### Results for point defects in crystals that contain indium: change in volume per atom, maximum gap near the Fermi level and distance to the site's neighbours

Calculations with HSE06 in the unnamed plane-wave code provided the change in volume per atom, maximum gap near the Fermi level and distance to the site's neighbours of 16 point defects in crystals that contain indium, which are listed in the table below.

| crystal | crystal structure | defect | change in volume (%) | max. gap near the Fermi level (eV) | mean distance to neighbours (Å) |
|---|---|---|---|---|---|
| NbInO4 | P2/c | S-doped, cell of 24 atoms | 5.09 | 3.9 | 2.378 |
| GaInTe2 | I4/mcm | I-doped, cell of 32 atoms | 1.87 | 0.3 | 2.785 |
| AgInTe2 | I-42d | As-doped, cell of 32 atoms | -1.64 | 0.8 | 2.593 |
| InP | wurtzite | 5.56% Sb | 1.74 | 1.3 | 2.752 |
| In2Ag2Se3S | C2 | Cd-doped, cell of 32 atoms | -0.37 | 1.1 | 2.616 |
| GaInCuAgTe4 | I-4 | 12.5% Hg | 0.42 | 1.0 | 2.800 |
| In2S3 | R-3c | Al-doped, cell of 30 atoms | -2.01 | 1.6 | 2.464 |
| In7As4P3 | R3 | Se-doped, cell of 28 atoms | 2.38 | 0.6 | 2.747 |
| InAgSe2O8 | C2/m | N-doped, cell of 48 atoms | 0.54 | 1.9 | 1.701 |
| InBiO3 | R3c | Ga-doped, cell of 40 atoms | -1.72 | 4.3 | 2.058 |
| InS | Pnnm | 6.25% Te | 1.44 | 1.5 | 2.821 |
| InCuO2 | R-3m | 3.12% S | 1.74 | 1.7 | 2.012 |
| InGaZnO4 | R3m | Pt-doped, cell of 28 atoms | 1.64 | 1.2 | 2.041 |
| Ba2In2O5 | Ima2 | S-doped, cell of 36 atoms | 3.53 | 2.1 | 2.428 |
| In3CuP2Te2 | P-4m2 | Si-doped, cell of 32 atoms | 0.36 | 0.8 | 2.560 |
| CuInS2 | P-4m2 | 10% Zn | -1.32 | 1.3 | 2.360 |

Within this set, the distance to the site's neighbours does not follow the change in volume per atom in any clear way.